The lattice parameter c, net spin moment per atom and volume per atom of crystals of space group P-62m that contain oxygen

The table below holds 9 crystals of space group P-62m that contain oxygen. Its columns give the lattice parameter c, net spin moment per atom and volume per atom. The values come from calculations with PBE+U in VASP 6.6.1.

| crystal | c (Å) | net moment per atom (μB) | volume per atom (Å³) |
|---|---|---|---|
| Ca5Mn4O12 | 3.10 | 0.7 | 11.5 |
| K3V3B2O12 | 3.74 | 0.0 | 12.0 |
| Sr3Cr3B2O12 | 3.71 | 0.3 | 12.1 |
| Ba3Mn3B2O12 | 3.86 | 0.5 | 12.6 |
| Ba3Cr3B2O12 | 3.79 | 0.3 | 12.7 |
| Cs3V3C2O12 | 3.67 | 0.1 | 14.2 |
| Ba3Mn3Fe2O12 | 3.96 | 0.9 | 15.3 |
| Rb3Ta3Co2O12 | 3.95 | 0.0 | 15.7 |
| Rb3Nb3Co2O12 | 3.97 | 0.0 | 16.0 |

Crystals with a larger volume per atom mostly have a larger lattice parameter c as well. This is a tendency, not a strict rule. Compare Cs3V3C2O12 with K3V3B2O12. The volume per atom of Cs3V3C2O12 is larger, 14.2 Å³ against 12.0 Å³. But the lattice parameter c of Cs3V3C2O12 is smaller, 3.67 Å against 3.74 Å. Of all crystals in the table, Rb3Nb3Co2O12 has the largest volume per atom, at 16.0 Å³. The smallest volume per atom belongs to Ca5Mn4O12, at 11.5 Å³.